### Calculated change in volume per atom and substitution energy for cadmium-doped crystals

The table below gives the change in volume per atom and substitution energy of 9 cadmium-doped crystals, calculated with PBEsol in the unnamed plane-wave code.

| crystal | crystal structure | defect | change in volume (%) | substitution energy (eV) |
|---|---|---|---|---|
| Ag5HgSn2 | Pm | Cd-doped, cell of 32 atoms | -0.85 | -0.27 |
| FeBi2 | I4/mcm | Cd-doped, cell of 24 atoms | -1.49 | -0.20 |
| CuInS2 | P-4m2 | Cd-doped, cell of 32 atoms | -0.25 | 0.28 |
| Al | hcp | Cd-doped, cell of 48 atoms | 0.88 | 0.69 |
| Ni | fcc | Cd-doped, cell of 27 atoms | 2.80 | 0.93 |
| AlPd | CsCl type | Cd-doped, cell of 32 atoms | 1.20 | 0.93 |
| TiV3Al2C2 | P3m1 | Cd-doped, cell of 32 atoms | 1.32 | 0.96 |
| Ti2Al2NiCu2Ir | P-4m2 | Cd-doped, cell of 32 atoms | 2.04 | 1.26 |
| Sc2O3 | C2/m | Cd-doped, cell of 45 atoms | 1.34 | 8.18 |

A higher substitution energy usually goes with a larger change in volume per atom in this table. This is a tendency, and it has exceptions. Cd-doped Sc2O3 and Cd-doped Ni run against this: Cd-doped Sc2O3 has the higher substitution energy (8.18 eV against 0.93 eV), yet its change in volume per atom is smaller (1.34 % against 2.80 %). The substitution energy runs from -0.27 eV for Cd-doped Ag5HgSn2 up to 8.18 eV for Cd-doped Sc2O3. The defects are neutral, and their energies are for atoms exchanged with the pure elements.